Films with (100) faces: calculated surface energy, electron affinity and minimum direct gap

The table lists the surface energy, electron affinity and minimum direct gap of 12 films with (100) faces, calculated with PBEsol in GPAW 26.7.0.

| crystal | crystal structure | film | surface energy (J/m²) | electron affinity (eV) | minimum direct gap (eV) |
|---|---|---|---|---|---|
| SrTiO3(100) | I4/mcm | 5.5 Å | 1.0 | 2.39 | 3.2 |
| MgSiO3(100) | C2/m | 12.3 Å | 0.2 | 3.18 | 4.7 |
| Al2InAs3(100) | I-4m2 | 6.2 Å | 0.8 | 4.97 | 0.6 |
| AlIn2Sb3(100) | I-4m2 | 4.5 Å | 0.4 | 3.83 | 1.1 |
| AlCuO2(100) | Pna2_1 | 13.0 Å | 1.1 | 4.14 | 1.0 |
| BaCaZr2O6(100) | Imm2 | 5.8 Å | 1.0 | 1.51 | 3.5 |
| Te8Se(100) | C2 | 7.4 Å | 0.2 | 4.10 | 0.9 |
| AlIn4SbP4(100) | I-4 | 14.0 Å | 0.8 | 3.71 | 1.1 |
| MgPbO2(100) | P4/nmm | 4.0 Å | 0.7 | 2.94 | 1.9 |
| LiGaSeS(100) | Pmn2_1 | 5.8 Å | 0.4 | 3.96 | 2.0 |
| AlGa2As2P(100) | I-4m2 | 7.9 Å | 0.8 | 4.10 | 1.5 |
| Al3As2P(100) | I-4m2 | 9.9 Å | 0.9 | 4.71 | 1.1 |

In this table, the electron affinity tends to fall as the minimum direct gap rises. Against this tendency, Al3As2P(100) combines a larger minimum direct gap than Te8Se(100) (1.1 eV against 0.9 eV) with an electron affinity that is larger (4.71 eV against 4.10 eV). The tendency also fails for MgSiO3(100) relative to SrTiO3(100): despite a larger minimum direct gap (4.7 eV against 3.2 eV), MgSiO3(100) shows a larger electron affinity, namely 3.18 eV against 2.39 eV. For the 5 crystals that contain oxygen, the mean minimum direct gap comes to 2.9 eV. The remaining crystals average 1.2 eV. The minimum direct gap ranges from 0.6 eV for Al2InAs3(100) to 4.7 eV for MgSiO3(100).